6 crystals of space group P-43m that contain antimony, lattice parameter a, density and formation energy. All values calculated with PET-MAD-S 1.6+D3(BJ) in UPET 0.3.1.

```
crystal	a (Å)	density (g/cm³)	formation energy (eV/atom)
Al4SbP3	5.63	3.01	-0.5226
Al4SbAs3	5.78	3.91	-0.4723
In4SbAs3	6.18	5.67	-0.3070
Al4Sb3P	5.97	3.93	-0.2931
In4Sb3As	6.40	5.71	-0.2300
Ga3InSb4	6.21	5.63	-0.1974
```

Of the crystals listed, In4Sb3As has the largest lattice parameter a and Al4SbP3 the smallest. The table shows a tendency toward a higher density in crystals with a larger lattice parameter a. The tendency does not hold for Ga3InSb4 and In4SbAs3. Although the lattice parameter a of Ga3InSb4 (6.21 Å) is larger than that of In4SbAs3 (6.18 Å), its density (5.63 g/cm³) is lower than that of In4SbAs3 (5.67 g/cm³). The 3 crystals that contain indium have a mean lattice parameter a of 6.26 Å, the others one of 5.79 Å.